Calculated effective electron mass and mean nearest-neighbour distance of crystals that contain niobium

With PBE in VASP, the effective electron mass and mean nearest-neighbour distance were calculated for 6 crystals that contain niobium, and the table collects the results.

| crystal | structure | electron mass (mₑ) | mean nearest-neighbour distance (Å) |
|---|---|---|---|
| Na2TaNbSe6 | R3 | 0.5 | 2.53 |
| Ba3SrNb2O9 | P-3m1 | 0.9 | 2.19 |
| RbLiNb2O6 | R32 | 0.5 | 2.13 |
| LuYTaNbO8 | P2 | 3.6 | 1.98 |
| Nb4AgBiO12 | P-1 | 3.6 | 1.90 |
| Nb2O5 | C2/c | 1.2 | 1.86 |

Where the mean nearest-neighbour distance is larger, the effective electron mass is mostly smaller. A counterexample is LuYTaNbO8, whose mean nearest-neighbour distance of 1.98 Å is larger than the 1.86 Å of Nb2O5, while its effective electron mass, 3.6 mₑ, is larger than the 1.2 mₑ found for Nb2O5. The mean nearest-neighbour distance ranges from 1.86 Å for Nb2O5 to 2.53 Å for Na2TaNbSe6.